The table lists the gap between filled and empty levels and maximum shift of a host atom of 8 point defects in crystals that contain sulfur. All values were calculated with PBE in the unnamed code.

| crystal | crystal structure | defect | gap between filled and empty levels (eV) | max. shift of a host atom (Å) |
|---|---|---|---|---|
| Ba4Cu2S3O3 | Cm | F interstitial, cell of 37 atoms | 0.00 | 0.34 |
| Ge4Te3S | Cm | Te-on-Ge antisite (site 2 of 3), cell of 32 atoms | 0.00 | 0.26 |
| CsFeS2 | Immm | O interstitial, cell of 33 atoms | 0.48 | 0.23 |
| GeSnS4 | – | S vacancy, sheet, cell of 23 atoms | 0.50 | 0.35 |
| Zn3Cd2SeS4 | R3m | Se interstitial, cell of 41 atoms | 0.70 | 1.25 |
| Zn3CdSeS3 | Cm | S vacancy (site 3 of 3), +1.6% biaxial strain in the (001) plane, cell of 31 atoms | 1.33 | 1.08 |
| BaS2 | C2/c | S vacancy, cell of 23 atoms | 1.54 | 0.40 |
| Zn2SeS | P-4m2 | S vacancy, cell of 31 atoms | 1.78 | 0.65 |

The maximum shift of a host atom is largest for the Se interstitial in Zn3Cd2SeS4 and smallest for the O interstitial in CsFeS2. The two values are 1.25 Å and 0.23 Å. A larger gap between filled and empty levels usually goes with a larger maximum shift of a host atom in this table. Compare the S vacancy in BaS2 and the Se interstitial in Zn3Cd2SeS4. The S vacancy in BaS2 has the larger gap between filled and empty levels, 1.54 eV against 0.70 eV. Its maximum shift of a host atom, 0.40 Å, is still smaller than the 1.25 Å of the Se interstitial in Zn3Cd2SeS4. Mean maximum shift of a host atom: 0.99 Å for the 3 crystals that contain selenium, 0.32 Å for the others.